**Calculated values of formation energy, volume per atom and density across crystals of three elements**

The table below lists the calculated formation energy, volume per atom and density of 8 crystals of three elements. All values were obtained with r2SCAN in VASP.

```
crystal	formation energy (eV/atom)	volume per atom (Å³)	density (g/cm³)
SiGe2Sn (I-42d)	0.039	24.64	4.92
Al2SbAs (P4/mmm)	-0.036	21.04	4.95
CsBaH3 (cubic perovskite)	-0.402	27.86	3.26
Rh3Pb2S2 (R-3m)	-0.470	19.07	9.79
NiHO2 (Cmcm)	-1.010	7.66	4.97
WSO6 (P4mm)	-1.397	12.06	5.37
SrAuO2 (P4/mmm)	-1.620	15.17	8.66
TiSiO4 (I4_1md)	-3.053	9.10	4.26
```

Among these crystals, CsBaH3 has the largest volume per atom at 27.86 Å³, while NiHO2 has the smallest at 7.66 Å³. The volume per atom and the formation energy largely move together, so a larger volume per atom mostly comes with a higher formation energy.

Compare SrAuO2 with NiHO2. The volume per atom is larger for SrAuO2 (15.17 Å³ against 7.66 Å³), but the formation energy of SrAuO2 is lower (-1.620 eV/atom against -1.010 eV/atom). The mean volume per atom is 11.00 Å³ among the 4 crystals that contain oxygen and 23.15 Å³ among the rest.